Poisson's ratio, maximum zone-centre phonon frequency without LO shift and shear modulus for a set of crystals that contain platinum

I run MACE-MPA-0 calculations in MACE 0.3.16 for 7 crystals that contain platinum, and the table shows the resulting Poisson's ratio, maximum zone-centre phonon frequency without LO shift and shear modulus. The mean atomic mass is taken from the formula, not from the calculations.

```
crystal	mean atomic mass (u)	Poisson's ratio	max. phonon at Γ, no LO shift (cm⁻¹)	shear modulus (GPa)
AlCuPt6 (P4/mmm)	157.63	0.34	207.34	75.4
HfPtGe (half-Heusler)	148.73	0.36	169.88	52.5
Al4CoPtIr2 (Cmmm)	93.30	0.34	378.24	77.2
VPt2Si3 (Pmc2_1)	87.56	0.31	355.09	76.4
CrFe3NiPt (Pm)	78.88	0.37	259.97	45.8
Ni3Pd2PtSi3 (Amm2)	74.25	0.35	360.63	60.8
Fe5Ni4Pt (Pmmm)	70.91	0.30	244.95	83.1
```

The shear modulus is highest for Fe5Ni4Pt, at 83.1 GPa, and lowest for CrFe3NiPt, at 45.8 GPa. The shear modulus and the Poisson's ratio mostly run against each other. A higher shear modulus usually comes with a lower Poisson's ratio. Al4CoPtIr2 and VPt2Si3 go against this: Al4CoPtIr2 has the higher shear modulus (77.2 GPa against 76.4 GPa), yet its Poisson's ratio is higher, 0.34 against 0.31.